Calculations with MACE-MPA-0 in MACE provide the outward shift of the neighbours and maximum shift of a host atom of the 7 point defects in crystals that contain phosphorus compiled below.

```
crystal     crystal structure                                               defect  mean outward shift of neighbours (Å)  max. shift of a host atom (Å)
In3As2P                  Imm2  In vacancy (next to 3 As and 1 P), cell of 29 atoms                                 −0.26                          0.313
Al2GaIn3P6               P3m1           In vacancy (site 1 of 3), cell of 35 atoms                                 −0.30                          0.326
Al6GaBP8                P-42m           Al vacancy (site 2 of 3), cell of 31 atoms                                 −0.17                          0.175
AlGa3As2P2               P3m1    Ga-on-As antisite (site 2 of 2), cell of 32 atoms                                  0.00                          0.069
Al4GaAs2P3               Imm2  Al vacancy (next to 2 As and 2 P), cell of 29 atoms                                 −0.25                          0.478
TaNbP2                   Imm2                  Ta-on-Nb antisite, cell of 36 atoms                                  0.00                          0.013
AlGa2InP4                 R3m    Al-on-Ga antisite (site 3 of 4), cell of 48 atoms                                 −0.01                          0.014
```

A larger maximum shift of a host atom generally goes with a smaller outward shift of the neighbours in this set. The tendency does not hold for the Ga-on-As antisite in AlGa3As2P2 relative to the Al-on-Ga antisite in AlGa2InP4: with 0.069 Å against 0.014 Å, the Ga-on-As antisite in AlGa3As2P2 has the larger maximum shift of a host atom, but its outward shift of the neighbours of 0.00 Å is larger than that of the Al-on-Ga antisite in AlGa2InP4, −0.01 Å.